This screening covered 6 crystals of space group P4/nmm that contain palladium. Their basal-plane Drude plasma energy and lattice parameter a were computed with r2SCAN in the unnamed plane-wave code and are collected in the table. The mean atomic mass depends only on the formula, so it is not a result of the calculations.

| crystal | mean atomic mass (u) | basal-plane Drude plasma energy (eV) | a (Å) |
|---|---|---|---|
| NiPdGe | 79.2 | 3.463 | 3.61 |
| Nb2Pd | 97.4 | 5.330 | 3.30 |
| Ti2Pd | 67.4 | 4.217 | 3.19 |
| V2Pd | 69.4 | 5.272 | 2.98 |
| AgPd | 107.1 | 6.446 | 2.83 |
| PdRu | 103.7 | 8.087 | 2.71 |

On the whole, the higher the basal-plane Drude plasma energy, the smaller the lattice parameter a. The trend has exceptions. Nb2Pd has a higher basal-plane Drude plasma energy than Ti2Pd (5.330 eV against 4.217 eV), yet its lattice parameter a, 3.30 Å, is larger than that of Ti2Pd, 3.19 Å.